The table lists band gaps for 11 crystals of space group P-4m2, calculated with PBEsol in FLEUR. Mean atomic masses are obtained from the formulas, not from the calculations.

| crystal | mean atomic mass (u) | band gap (eV) |
|---|---|---|
| Fe2Co3Ni3 | 58 | 0.000 |
| Ce4MnFe3Si4 | 75 | 0.000 |
| Bi2I2NCl | 120 | 0.000 |
| InBP2 | 47 | 0.000 |
| HfTiNi2Si2 | 67 | 0.756 |
| Li2AlGaC2 | 22 | 0.839 |
| Ti2Pt2SiGe | 98 | 0.872 |
| SiSnC2 | 43 | 1.052 |
| Zr2HfGeO8 | 47 | 1.112 |
| LiInSe2 | 70 | 1.183 |
| LaTaO4 | 64 | 1.979 |

Band gap and mean atomic mass do not follow each other in any evident way here.